Calculated values of minimum direct gaps are reported here for 9 crystals of three elements. They were obtained with CP2K at the rev-vdW-DF2 level. Prior to these calculations, the geometries were optimised with PBE+D3(BJ). The mean atomic mass requires no calculation, being determined by the composition of each crystal.

```
crystal,structure,mean atomic mass (u),minimum direct gap (eV)
AlB3N4,Imm2,14.4,2.880
ZrHfS4,C2/m,66.3,0.732
PtSnS4,C2/m,73.7,1.335
In2PCl,R3m,74.0,1.171
In2PBr,R3m,85.1,1.171
CuTeBr,Fddd,90.4,0.910
In2PI,R3m,96.9,1.175
Hf3Se5S,Cm,106.9,0.756
WTeS,P6_3mc,114.5,1.470
```

Within this set, the mean atomic mass shows no systematic dependence on the minimum direct gap. The values of minimum direct gap span the interval between 0.732 eV, for ZrHfS4, and 2.880 eV, for AlB3N4.